## Crystals of space group Cm: minimum optical phonon frequency and transverse speed of sound

For 13 crystals of space group Cm the calculated minimum optical phonon frequency and transverse speed of sound are given below. The calculations used PBE and were run in VASP 6.6.1.

| crystal | min. optical phonon at Γ (cm⁻¹) | transverse speed of sound (km/s) |
|---|---|---|
| Ge2Sn2Te3Se | 37.97 | 1.761 |
| Ga4SbAs2P | 51.17 | 2.797 |
| Al5GaAs4P2 | 78.43 | 3.499 |
| Al4SbAsP2 | 64.27 | 3.501 |
| MgGeO3 | 99.03 | 3.523 |
| Zn6Se5S | 54.88 | 2.389 |
| ZnCd2Te3 | 28.66 | 1.681 |
| Zn2Cd3TeSe4 | 38.12 | 1.839 |
| Al4As3P | 77.23 | 3.547 |
| Al3SbAsP | 77.86 | 3.287 |
| Ga3SbAsP | 63.10 | 2.803 |
| In3SbAsP | 45.11 | 2.180 |
| Al2InAsP2 | 79.45 | 3.287 |

The transverse speed of sound is highest for Al4As3P, with 3.547 km/s, and lowest for ZnCd2Te3, with 1.681 km/s. There is a tendency for transverse speed of sound and minimum optical phonon frequency to go up together, with some exceptions. Al4As3P and Al2InAsP2 go against this tendency. Al4As3P has the higher transverse speed of sound (3.547 km/s against 3.287 km/s), yet its minimum optical phonon frequency is lower (77.23 cm⁻¹ against 79.45 cm⁻¹). For Al3SbAsP 3.287 km/s, Ga3SbAsP 2.803 km/s, In3SbAsP 2.180 km/s, only one element changes, moving down a group, and the transverse speed of sound falls throughout.